Crystals that contain molybdenum: densities of states near the Fermi level

For 19 crystals that contain molybdenum, the densities of states near the Fermi level were calculated with MS2 using GPAW 26.7.0, and the results are collected in the table below. Structural relaxation was carried out separately, with r2SCAN, before the present calculations were run. Of the quantities tabulated, only the mean atomic mass is obtained from the formula rather than calculated.

```
crystal            mean atomic mass (u)  DOS within 0.2 eV of the Fermi level (states/eV per atom)
TaWMo (Amm2)                     153.58                                                      0.466
RuMo2 (I4/mmm)                    97.66                                                      1.151
TaWMo2P4 (Pmm2)                   85.07                                                      0.369
W2MoC3 (P-6m2)                    83.28                                                      0.169
TaMoSi2 (R-3m)                    83.27                                                      0.876
W2MoSi4Ge2 (C2/m)                 80.14                                                      0.102
TaCo6Mo (P-6m2)                   78.81                                                      0.842
WMoC2 (Pmm2)                      75.95                                                      0.180
ZrHf2MoN4 (P4mm)                  75.02                                                      0.405
NbWMoSi6 (Imm2)                   60.13                                                      0.245
TiTaMoC3 (P3m1)                   60.13                                                      0.398
TiMoSi2Ge2 (F222)                 57.54                                                      0.397
NbMoSiC (R3m)                     57.24                                                      0.838
RuMoCN (P3m1)                     55.76                                                      0.513
Ti2Mo2CN (I-4m2)                  52.28                                                      0.821
VMoSi3Ge (Amm2)                   50.63                                                      0.360
TiMoSi2 (Pmm2)                    50.00                                                      0.432
AlMoB (Cmcm)                      44.58                                                      0.224
TiAl6Mo (C2/m)                    38.21                                                      0.204
```

Of the crystals listed, RuMo2 has the highest density of states near the Fermi level, at 1.151 states/eV per atom, and W2MoSi4Ge2 the lowest density of states near the Fermi level, at 0.102 states/eV per atom. Within this set, knowing the density of states near the Fermi level of a crystal says little about its mean atomic mass.